The values in this table come from LDA calculations in GPAW and cover the minimum direct gap and electron affinity of 6 sheets that contain germanium. All calculations use structures relaxed beforehand with rVV10.

```
crystal            form  minimum direct gap (eV)  electron affinity (eV)
GeSnF4         2 layers                      3.9                   2.893
Ge3SnI8        2 layers                      2.0                   3.912
GeS            4 layers                      1.4                   3.861
Ge2SeS         4 layers                      1.1                   3.900
GeSe           2 layers                      1.0                   3.938
Al2Ge2Se5  single layer                      1.0                   5.418
```

Ranking the crystals by minimum direct gap and by electron affinity gives broadly opposite orders, with a larger minimum direct gap usually meaning a smaller electron affinity. Counter to this tendency, the electron affinity of Ge3SnI8 (3.912 eV) is larger than that of GeS (3.861 eV), even though the minimum direct gap of Ge3SnI8 is larger (2.0 eV vs 1.4 eV). For the 3 crystals that contain selenium, the mean minimum direct gap comes to 1.0 eV. The remaining crystals average 2.4 eV.